## Results for crystals that contain cadmium: bulk modulus and elastic constant C13

Below are 9 crystals that contain cadmium, each with its bulk modulus and elastic constant C13 as calculated with PET-OMAD-S in UPET.

| crystal | bulk modulus (GPa) | C13 (GPa) |
|---|---|---|
| CdRuBiP (R3m) | 72 | 62.56 |
| Cd5PbSe6 (P-3m1) | 62 | 47.43 |
| CdPbSe2 (P4/mmm) | 56 | 22.59 |
| BaCd2P2 (P-3m1) | 54 | 33.34 |
| Mg2Zn2Cd2Se5S (P3m1) | 54 | 37.63 |
| BeCd2Te2S (I-4m2) | 51 | 43.32 |
| InCdSbS (R3m) | 46 | 30.43 |
| Cd4Te2SeS (R3m) | 46 | 31.63 |
| GaInCdTe4 (I-4) | 27 | 21.05 |

The bulk modulus ranges from 27 GPa for GaInCdTe4 to 72 GPa for CdRuBiP. Where the elastic constant C13 is higher, the bulk modulus is mostly higher too.

The tendency does not hold between BeCd2Te2S and CdPbSe2: the elastic constant C13 is 43.32 GPa for BeCd2Te2S and 22.59 GPa for CdPbSe2, but the bulk modulus is 51 GPa for BeCd2Te2S and 56 GPa for CdPbSe2, so BeCd2Te2S has the lower bulk modulus. Among the 3 crystals that contain tellurium, the mean bulk modulus is 41 GPa, against 57 GPa for all other entries.